For 10 crystals that contain nitrogen, the Fermi velocities given here were computed at the PBE level using GPAW. Structural relaxation was carried out beforehand with LDA, and the resulting structures were used without further change. The mean atomic mass column follows from the formula of each crystal and is included for reference.

```
crystal	structure	mean atomic mass (u)	mean Fermi velocity (×10⁵ m/s)
ZrTiN2	P-6m2	42	5.37
ZrNbN2	P3m1	53	2.71
ZrMoCN	P3m1	53	3.71
TaN	wurtzite	97	3.34
ZrN	rock salt	53	10.68
TiN	rock salt	31	7.40
Cu2NF	P-4m2	40	3.68
NbN	rock salt	53	9.06
Cu2NCl	C2	44	3.69
ZrN	zinc blende	53	6.82
```

Of all entries, ZrN (rock salt) shows the highest Fermi velocity (10.68 ×10⁵ m/s). At the other end stands ZrNbN2, with 2.71 ×10⁵ m/s. The mean atomic masses and Fermi velocities listed here do not follow each other in any evident way.